## Crystals of four elements: density, mean nearest-neighbour distance and formation energy

I ran 11 crystals of four elements through SevenNet at the SevenNet-0 level. The table gives their density, mean nearest-neighbour distance and formation energy. The mean atomic mass only depends on the formula. It isn't one of the calculated values.

```
crystal             density (g/cm³)  mean atomic mass (u)  mean nearest-neighbour distance (Å)  formation energy (eV/atom)
PdPtRu2Si2 (P-6m2)             11.2                    93                                2.478                      -0.416
In6SbAsP4 (Cm)                  4.9                    84                                2.602                      -0.176
MnFeCo9Pt (P3m1)               10.2                    70                                2.449                      -0.007
ZnSbAsO (P4/nmm)                6.4                    70                                2.449                      -0.463
Al3NiCuIr (Cmcm)                8.1                    66                                2.495                      -0.563
ZrHf2SnO8 (P-42m)               8.3                    58                                2.058                      -2.992
ZrHf2SiO8 (I-4m2)               6.8                    50                                1.861                      -3.157
ScGaCdC2 (P-4m2)                5.5                    50                                2.303                       0.661
MgZnCd2O4 (Pmma)                6.4                    47                                2.210                      -1.435
ZnGa4CdO8 (F-43m)               6.1                    42                                2.031                      -1.726
Ti2AlRuO6 (R3)                  5.3                    32                                1.941                      -2.468
```

For mean nearest-neighbour distance, In6SbAsP4 is at the top with 2.602 Å. ZrHf2SiO8 is at the bottom with 1.861 Å. If you sort by mean nearest-neighbour distance, the mean atomic mass mostly rises along with it. A larger mean nearest-neighbour distance tends to mean a higher mean atomic mass. ZnGa4CdO8 and ZrHf2SiO8 go against this. ZnGa4CdO8 has the larger mean nearest-neighbour distance of the two (2.031 Å against 1.861 Å), but its mean atomic mass is lower: 42 u against 50 u. A similar mean nearest-neighbour distance doesn't mean a similar mean atomic mass. PdPtRu2Si2 has 2.478 Å and Al3NiCuIr has 2.495 Å, yet their mean atomic masses are 93 u and 66 u.